**Table of formation energy and mean nearest-neighbour distance for crystals that contain tantalum**

The table below lists formation energy and mean nearest-neighbour distance for 17 crystals that contain tantalum. These are calculated values, obtained with r2SCAN+D3(BJ) using VASP.

```json
[
  {"crystal": "TaW2MoSe8", "structure": "Pmm2", "formation energy (eV/atom)": -0.72, "mean nearest-neighbour distance (Å)": 2.54},
  {"crystal": "ZrHfTaNbSe8", "structure": "P2/m", "formation energy (eV/atom)": -1.22, "mean nearest-neighbour distance (Å)": 2.62},
  {"crystal": "TaSe2", "structure": "CdI2 type", "formation energy (eV/atom)": -0.90, "mean nearest-neighbour distance (Å)": 2.59},
  {"crystal": "TaPt2SnTe8", "structure": "P2/m", "formation energy (eV/atom)": -0.27, "mean nearest-neighbour distance (Å)": 2.75},
  {"crystal": "TaBiC2", "structure": "P6_3mc", "formation energy (eV/atom)": 0.61, "mean nearest-neighbour distance (Å)": 2.12},
  {"crystal": "TaWSe2S2", "structure": "P3m1", "formation energy (eV/atom)": -0.91, "mean nearest-neighbour distance (Å)": 2.48},
  {"crystal": "Ta3NbS8", "structure": "Imm2", "formation energy (eV/atom)": -1.27, "mean nearest-neighbour distance (Å)": 2.46},
  {"crystal": "TaNbW2Se4S4", "structure": "Pm", "formation energy (eV/atom)": -0.94, "mean nearest-neighbour distance (Å)": 2.46},
  {"crystal": "Ta2I2F11", "structure": "C2", "formation energy (eV/atom)": -2.92, "mean nearest-neighbour distance (Å)": 2.00},
  {"crystal": "TaWTe2S2", "structure": "Cm", "formation energy (eV/atom)": -0.63, "mean nearest-neighbour distance (Å)": 2.53},
  {"crystal": "TaMoSe2S2", "structure": "P3m1", "formation energy (eV/atom)": -0.95, "mean nearest-neighbour distance (Å)": 2.49},
  {"crystal": "HfTaTe4", "structure": "P2/m", "formation energy (eV/atom)": -0.66, "mean nearest-neighbour distance (Å)": 2.82},
  {"crystal": "TaSbC2", "structure": "P6_3mc", "formation energy (eV/atom)": 0.57, "mean nearest-neighbour distance (Å)": 2.10},
  {"crystal": "Ta2W2TeSe7", "structure": "Pm", "formation energy (eV/atom)": -0.69, "mean nearest-neighbour distance (Å)": 2.56},
  {"crystal": "TaNb2MoSe8", "structure": "Pmm2", "formation energy (eV/atom)": -0.90, "mean nearest-neighbour distance (Å)": 2.57},
  {"crystal": "TaW3SeS7", "structure": "P3m1", "formation energy (eV/atom)": -0.99, "mean nearest-neighbour distance (Å)": 2.43},
  {"crystal": "TaPtS4", "structure": "P2/m", "formation energy (eV/atom)": -0.76, "mean nearest-neighbour distance (Å)": 2.42}
]
```

The highest formation energy in the table belongs to TaBiC2 (0.61 eV/atom), and the lowest to Ta2I2F11 (-2.92 eV/atom). I could not see any consistent connection between the formation energies and the mean nearest-neighbour distances in this set.